For 13 crystals with the spinel structure that contain selenium, the density, lattice parameter a and band gap were calculated with r2SCAN in VASP 6.6.1. The results follow.

| crystal | density (g/cm³) | a (Å) | band gap (eV) |
|---|---|---|---|
| Cr2CdSe4 | 5.598 | 10.8100 | 0.8 |
| Sc2ZnSe4 | 4.691 | 11.0093 | 0.5 |
| In2CdSe4 | 5.827 | 11.4468 | 0.7 |
| Y2CdSe4 | 4.983 | 11.7346 | 1.1 |
| CaY2Se4 | 4.118 | 11.9857 | 2.6 |
| MgSc2Se4 | 4.092 | 11.1771 | 1.5 |
| HgAl2Se4 | 5.865 | 10.8915 | 0.9 |
| ZnAl2Se4 | 4.872 | 10.5871 | 2.1 |
| Al2CdSe4 | 4.995 | 10.8646 | 2.0 |
| CuRh2Se4 | 7.099 | 10.3078 | 0.0 |
| ZnIn2Se4 | 5.814 | 11.1759 | 0.7 |
| CaCo2Se4 | 5.218 | 10.6455 | 1.0 |
| Co2NiSe4 | 6.903 | 9.8224 | 0.0 |

For the 3 entries that contain aluminium, the mean band gap comes to 1.7 eV. For the rest it is 0.9 eV. A larger band gap generally goes with a lower density.

HgAl2Se4 and Sc2ZnSe4 depart from this. HgAl2Se4 has the larger band gap (0.9 eV against 0.5 eV), yet its density is higher (5.865 g/cm³ against 4.691 g/cm³). Another case concerns ZnAl2Se4 and MgSc2Se4. The band gap is larger for ZnAl2Se4 (2.1 eV versus 1.5 eV), and yet the density of ZnAl2Se4 (4.872 g/cm³) is higher than that of MgSc2Se4 (4.092 g/cm³).